## Properties of crystals with the fluorite structure: density and volume per atom

The following entries cover 7 crystals with the fluorite structure. Their density and volume per atom are calculated values, obtained with revPBE+D4 in VASP 6.6.1. The mean atomic mass is not a calculated result but follows directly from the formula.

| crystal | density (g/cm³) | mean atomic mass (u) | volume per atom (Å³) |
|---|---|---|---|
| NiSi2 | 5.0 | 38 | 12.78 |
| CdF2 | 6.1 | 50 | 13.75 |
| CeO2 | 7.1 | 57 | 13.35 |
| PbF2 | 7.5 | 82 | 18.14 |
| SnO2 | 7.5 | 50 | 11.11 |
| PbO2 | 10.2 | 80 | 12.93 |
| HfO2 | 10.9 | 70 | 10.72 |

At one end of the range stands HfO2, with a density of 10.9 g/cm³. At the other stands NiSi2, with 5.0 g/cm³. A higher mean atomic mass generally goes with a higher density in this table, with some exceptions. One exception is PbF2: its mean atomic mass of 82 u is higher than the 70 u of HfO2, but its density, 7.5 g/cm³, is lower than that of HfO2, 10.9 g/cm³. Its atoms taking up more room (18.14 Å³ per atom against 10.72 Å³), PbF2 is less dense than HfO2 in spite of being made of heavier atoms. Because density is mean atomic mass divided by volume per atom, the difference in volume decides the matter. Among the entries, 4 crystals contain oxygen. Their mean density is 8.9 g/cm³, while that of the others is 6.2 g/cm³.